### Estimated Vickers hardness and density for a set of crystals of space group P3m1

The table below lists the estimated Vickers hardness and density of 8 crystals of space group P3m1, as calculated with PET-OMAD-S in UPET.

```
crystal      estimated Vickers hardness (GPa)  density (g/cm³)
GaIn5Sb6                                    3             5.66
AlIn3Sb4                                    3             5.38
Ge11Sn                                      5             5.35
In3SbP2                                     4             5.18
Si5Ge4Sn3C4                                 7             4.97
AlGaBN3                                    15             4.47
Al2Ga3InP6                                  6             3.70
Si4GeC                                      9             3.22
```

With 5.66 g/cm³, GaIn5Sb6 shows the highest density of the set, while Si4GeC, with 3.22 g/cm³, shows the lowest. Crystals with a higher estimated Vickers hardness tend, on the whole, to have a lower density. The tendency does not hold for Ge11Sn and In3SbP2. With an estimated Vickers hardness of 5 GPa, Ge11Sn exceeds In3SbP2 (4 GPa) in this respect, but its density of 5.35 g/cm³ is higher than that of In3SbP2, which is 5.18 g/cm³. Separating the 3 crystals that contain antimony from the others gives mean density values of 5.41 g/cm³ and 4.34 g/cm³ respectively.